Crystals of two elements, density of states near the Fermi level, net spin moment per atom and degree of spin polarisation near the Fermi level

I ran r2SCAN calculations in the unnamed plane-wave code for 14 crystals of two elements, and the table collects their density of states near the Fermi level, net spin moment per atom and degree of spin polarisation near the Fermi level. The crystal structures were relaxed with PBEsol before these calculations.

| crystal | DOS within 0.2 eV of the Fermi level (states/eV per atom) | net moment per atom (μB) | degree of spin polarisation (%) |
|---|---|---|---|
| Co3Ru4 (R-3m) | 1.2 | 1.03 | 12.2 |
| ThCo5 (P6/mmm) | 1.1 | 1.14 | 77.4 |
| FeCo2 (P-6m2) | 1.0 | 2.00 | 74.5 |
| Ni3Pd (Cmmm) | 0.9 | 0.65 | 68.4 |
| CoW (WC type) | 0.9 | 0.45 | 19.7 |
| CoPd (WC type) | 0.9 | 1.16 | 72.2 |
| CoPt (R-3m) | 0.9 | 1.10 | 62.2 |
| GdY5 (Amm2) | 0.8 | 1.84 | 5.2 |
| TaCo2 (cubic Laves) | 0.8 | 1.00 | 17.5 |
| MnW (Cmm2) | 0.8 | 0.84 | 26.3 |
| GdS (rock salt) | 0.5 | 3.51 | 19.4 |
| CoCu3 (C2/c) | 0.5 | 0.45 | 36.0 |
| NdB6 (Pm-3m) | 0.4 | 0.48 | 82.5 |
| CrAu7 (Fm-3m) | 0.3 | 0.56 | 24.3 |

Degree of spin polarisation near the Fermi level ranges from 5.2 % for GdY5 up to 82.5 % for NdB6. In this set, density of states near the Fermi level and degree of spin polarisation near the Fermi level do not seem to be related in any clear way.